## Computed formation energy and mean nearest-neighbour distance for crystals that contain indium

For 8 crystals that contain indium, the formation energy and mean nearest-neighbour distance given below were obtained from PBE calculations carried out in VASP. The mean atomic mass is included for reference. It is derived from the formula rather than from the calculations.

```
crystal                    formation energy (eV/atom)  mean nearest-neighbour distance (Å)  mean atomic mass (u)
InCd (Cmmm)                                      0.03                               3.2289                   114
Li6GaIn5 (P3m1)                                 -0.28                               2.8784                    57
In3Au5S4 (C2/m)                                 -0.08                               2.4936                   121
Sc3InN4 (P2/m)                                  -1.33                               2.2617                    38
MgInH3 (cubic perovskite)                        0.12                               2.1569                    28
NbInO4 (P2_1/c)                                 -2.12                               2.0152                    45
Al2GaIn3O9 (P-3m1)                              -1.59                               1.9798                    41
Ga3InO6 (R3)                                    -1.73                               1.9779                    42
```

Formation energy and mean nearest-neighbour distance are positively correlated in this set: crystals whose formation energy is higher mostly have a larger mean nearest-neighbour distance. MgInH3 and Li6GaIn5 run counter to this tendency. With 0.12 eV/atom, MgInH3 has a higher formation energy than Li6GaIn5 with -0.28 eV/atom, but a smaller mean nearest-neighbour distance: 2.1569 Å compared with 2.8784 Å. Among these crystals, InCd has the largest mean nearest-neighbour distance (3.2289 Å) and Ga3InO6 the smallest mean nearest-neighbour distance (1.9779 Å).